Degree of spin polarisation near the Fermi level and net spin moment per atom in a set of crystals of space group Pm-3m that contain nitrogen

Using FLEUR MaX-R8.1 at the PBE level, I obtained the degree of spin polarisation near the Fermi level and net spin moment per atom for 12 crystals of space group Pm-3m that contain nitrogen, as tabulated below.

```
crystal,degree of spin polarisation (%),net moment per atom (μB)
TiIn3N4,85,0.111
Cr3PtN,6,0.212
Ni4N,51,0.307
Hf3CrN4,14,0.418
VNi3N,15,0.540
CdCo3N,54,0.650
Mn3ZnN,22,0.831
VCo3N,37,0.958
TiCr3N4,38,0.985
Co4N,81,1.260
Fe3PdN,68,1.641
Mn3PdN,32,1.888
```

In these data, knowing the degree of spin polarisation near the Fermi level of a crystal says little about its net spin moment per atom. Of all entries, Mn3PdN has the largest net spin moment per atom (1.888 μB) and TiIn3N4 the smallest (0.111 μB).